## Worked example: maximum zone-centre phonon frequency without LO shift, elastic constant C11, Fermi velocity and linear thermal expansion coefficient at 300 K of crystals with the Heusler structure that contain tin

For this exercise we calculated the maximum zone-centre phonon frequency without LO shift, elastic constant C11, Fermi velocity and linear thermal expansion coefficient at 300 K of 6 crystals with the Heusler structure that contain tin with PBEsol, using Quantum ESPRESSO 7.5, and collected the results in the table.

| crystal | max. phonon at Γ, no LO shift (cm⁻¹) | C11 (GPa) | mean Fermi velocity (×10⁵ m/s) | linear thermal expansion at 300 K (×10⁻⁶/K) |
|---|---|---|---|---|
| YAu2Sn | 146.6 | 112.4 | 10.383 | 14.83 |
| LiPd2Sn | 359.0 | 132.5 | 8.648 | 13.73 |
| ScPd2Sn | 211.2 | 160.9 | 4.938 | 14.94 |
| MgNi2Sn | 289.2 | 162.1 | 6.584 | 15.45 |
| YAg2Sn | 158.6 | 96.3 | 8.312 | 17.20 |
| CuRh2Sn | 214.1 | 255.9 | 5.192 | 9.67 |

Crystals with a higher Fermi velocity mostly have a lower elastic constant C11, although this is a tendency rather than a strict rule. YAu2Sn and YAg2Sn go against this. The Fermi velocity is higher for YAu2Sn (10.383 ×10⁵ m/s) than for YAg2Sn (8.312 ×10⁵ m/s), whereas the elastic constant C11 of YAu2Sn, 112.4 GPa, is higher than that of YAg2Sn, 96.3 GPa. Of the crystals in the table, CuRh2Sn has the highest elastic constant C11, 255.9 GPa, and YAg2Sn has the lowest, 96.3 GPa.